Calculated mean nearest-neighbour distance and formation energy across crystals that contain selenium

Below are 17 crystals that contain selenium. For each one the table gives the mean nearest-neighbour distance and formation energy, as calculated with PBE+D3(BJ) in VASP.

```json
[
  {"crystal": "Cu2Sb2Se5 (P-3m1)", "mean nearest-neighbour distance (Å)": 2.6655, "formation energy (eV/atom)": -0.146},
  {"crystal": "Ge5Se9S (P3m1)", "mean nearest-neighbour distance (Å)": 2.5548, "formation energy (eV/atom)": -0.165},
  {"crystal": "Bi4SeS (P-3m1)", "mean nearest-neighbour distance (Å)": 2.9802, "formation energy (eV/atom)": -0.195},
  {"crystal": "Sn2TeSe2S (Cm)", "mean nearest-neighbour distance (Å)": 2.7142, "formation energy (eV/atom)": -0.307},
  {"crystal": "Sn2TeSe2S (P2/m)", "mean nearest-neighbour distance (Å)": 2.7177, "formation energy (eV/atom)": -0.308},
  {"crystal": "Ga2TeSe2 (R3m)", "mean nearest-neighbour distance (Å)": 2.6302, "formation energy (eV/atom)": -0.342},
  {"crystal": "Pt3SnSe8 (C2/m)", "mean nearest-neighbour distance (Å)": 2.5471, "formation energy (eV/atom)": -0.378},
  {"crystal": "Ga5In3Te3Se5 (P3m1)", "mean nearest-neighbour distance (Å)": 2.5900, "formation energy (eV/atom)": -0.391},
  {"crystal": "Pt2SnSe5S (Cm)", "mean nearest-neighbour distance (Å)": 2.5119, "formation energy (eV/atom)": -0.399},
  {"crystal": "Ga2Se3 (R-3m)", "mean nearest-neighbour distance (Å)": 2.5511, "formation energy (eV/atom)": -0.451},
  {"crystal": "TaSnSe2S2 (Pm)", "mean nearest-neighbour distance (Å)": 2.5315, "formation energy (eV/atom)": -0.658},
  {"crystal": "TiSnSe2S2 (C2/m)", "mean nearest-neighbour distance (Å)": 2.5288, "formation energy (eV/atom)": -0.775},
  {"crystal": "HfReSeS3 (P3m1)", "mean nearest-neighbour distance (Å)": 2.4855, "formation energy (eV/atom)": -0.803},
  {"crystal": "TaMo3Se4S4 (P3m1)", "mean nearest-neighbour distance (Å)": 2.4705, "formation energy (eV/atom)": -0.858},
  {"crystal": "TaSeS (R3m)", "mean nearest-neighbour distance (Å)": 2.5088, "formation energy (eV/atom)": -0.988},
  {"crystal": "Nb2SeS3 (P3m1)", "mean nearest-neighbour distance (Å)": 2.4856, "formation energy (eV/atom)": -1.094},
  {"crystal": "Nb3SeS5 (Cm)", "mean nearest-neighbour distance (Å)": 2.4763, "formation energy (eV/atom)": -1.116}
]
```

On the whole, formation energy and mean nearest-neighbour distance go together here: where the formation energy is higher, the mean nearest-neighbour distance is usually larger too. Counterexample: Ge5Se9S, formation energy -0.165 eV/atom, mean nearest-neighbour distance 2.5548 Å, against Sn2TeSe2S (P2/m), formation energy -0.308 eV/atom, mean nearest-neighbour distance 2.7177 Å. The formation energy is higher for Ge5Se9S, the mean nearest-neighbour distance smaller.

Of the crystals listed, 3 contain tantalum. Their mean formation energy is -0.835 eV/atom, while the others have a mean of -0.491 eV/atom. At the top end of the formation energy range sits Cu2Sb2Se5 with -0.146 eV/atom, and at the bottom end sits Nb3SeS5 with -1.116 eV/atom.